**Formation energy and density of states near the Fermi level of crystals of space group C2/m**

This table contains 13 crystals of space group C2/m with their formation energy and density of states near the Fermi level, calculated with PBE in VASP. The mean atomic mass listed for each crystal follows directly from its formula.

```
crystal,formation energy (eV/atom),DOS within 0.2 eV of the Fermi level (states/eV per atom),mean atomic mass (u)
CoPd,0.059,1.2,83
MnCo,0.123,1.5,57
CoCu2Ag,0.252,0.9,73
ZrTi2MoC4,-0.668,0.3,41
TiTa2Nb2N5,-1.135,0.4,67
Ni3RuN,0.159,0.8,58
W4Mo,0.000,0.5,166
Al2NiAg,-0.201,0.4,55
Pt2RhTe6,-0.413,0.2,140
Nb4VN5,-0.992,0.5,49
Zr2Ti3N5,-1.700,0.4,40
Pb2AsPS6,-0.041,0.4,71
Co4CuRu,0.151,1.3,67
```

A higher formation energy mostly goes with a higher density of states near the Fermi level. Pt2RhTe6 departs from the tendency relative to Zr2Ti3N5: formation energy -0.413 eV/atom against -1.700 eV/atom, density of states near the Fermi level 0.2 states/eV per atom against 0.4 states/eV per atom. Its density of states near the Fermi level is thus lower although its formation energy is higher. Density of states near the Fermi level ranges from 0.2 states/eV per atom for Pt2RhTe6 to 1.5 states/eV per atom for MnCo.